### Electron affinity and minimum direct gap for a set of films with (110) faces

The table lists the electron affinity and minimum direct gap of 15 films with (110) faces, calculated with PBEsol in VASP.

| crystal | crystal structure | film | electron affinity (eV) | minimum direct gap (eV) |
|---|---|---|---|---|
| RbK2Cl3(110) | I4/mmm | 12.7 Å | 1.23 | 4.91 |
| LiCl(110) | rock salt | 10.7 Å | 1.52 | 5.18 |
| Rb3I2Br(110) | P4/mmm | 9.1 Å | 1.76 | 3.28 |
| NaCl(110) | rock salt | 4.0 Å | 1.96 | 4.53 |
| LiSi2N3(110) | Cmc2_1 | 4.6 Å | 2.00 | 3.48 |
| ZrHfO4(110) | I4_1/a | 7.1 Å | 2.33 | 3.57 |
| Mg3ZnO4(110) | P4/mmm | 4.2 Å | 2.57 | 2.79 |
| BaTe(110) | – | 10 Å, Ba at the surface | 2.59 | 1.69 |
| Si3Ge(110) | Cmcm | 6.3 Å, H-capped | 3.51 | 1.32 |
| Ga2InP3(110) | Cmc2_1 | 7.7 Å | 3.78 | 1.89 |
| InAlN2(110) | I-42d | 8.3 Å | 4.38 | 0.99 |
| InCuSe2(110) | I-42d | 12.2 Å | 4.55 | 0.45 |
| SnSe2(110) | I-42d | 8.2 Å | 4.81 | 1.13 |
| TiO2(110) | rutile | 13.0 Å | 5.37 | 2.05 |
| Zn2SiO4(110) | I-42d | 12.4 Å | 5.52 | 2.26 |

In most pairs of crystals, the one with the larger electron affinity has the smaller minimum direct gap. Zn2SiO4(110) goes against this: its electron affinity is larger than that of Si3Ge(110) (5.52 eV against 3.51 eV), yet its minimum direct gap is larger (2.26 eV against 1.32 eV). The 3 crystals that contain chlorine have a mean minimum direct gap of 4.87 eV, the others one of 2.07 eV.